Calculated values of net spin moment per atom and density of states near the Fermi level across single layers

The table that follows reports the net spin moment per atom and density of states near the Fermi level of 9 single layers, each calculated with PBE in CP2K. All structures had previously been relaxed with PBEsol, a different method from the one used for the properties.

| crystal | net moment per atom (μB) | DOS within 0.2 eV of the Fermi level (states/eV per atom) |
|---|---|---|
| Sr2FeI2O2 | 0.517 | 0.252 |
| Sr2CoI2O2 | 0.365 | 0.318 |
| HfVTe2Se2 | 0.241 | 0.458 |
| VBiSb2Br2 | 0.236 | 0.750 |
| HfVSe4 | 0.195 | 0.392 |
| HfVSe2S2 | 0.184 | 0.383 |
| IrRuCl6 | 0.120 | 0.848 |
| ReW2MoSeS7 | 0.069 | 0.415 |
| NiPd5Br2 | 0.000 | 2.253 |

The net spin moment per atom and the density of states near the Fermi level largely run against each other, so a larger net spin moment per atom mostly comes with a lower density of states near the Fermi level. Compare HfVTe2Se2 with HfVSe2S2. The net spin moment per atom is larger for HfVTe2Se2 (0.241 μB against 0.184 μB), but the density of states near the Fermi level of HfVTe2Se2 is higher (0.458 states/eV per atom against 0.383 states/eV per atom). Another case that runs against the trend involves VBiSb2Br2 and ReW2MoSeS7. Although the net spin moment per atom of VBiSb2Br2 is larger (0.236 μB versus 0.069 μB), its density of states near the Fermi level (0.750 states/eV per atom) is higher than that of ReW2MoSeS7 (0.415 states/eV per atom). The largest net spin moment per atom in the table belongs to Sr2FeI2O2 (0.517 μB), and the smallest belongs to NiPd5Br2 (0.000 μB).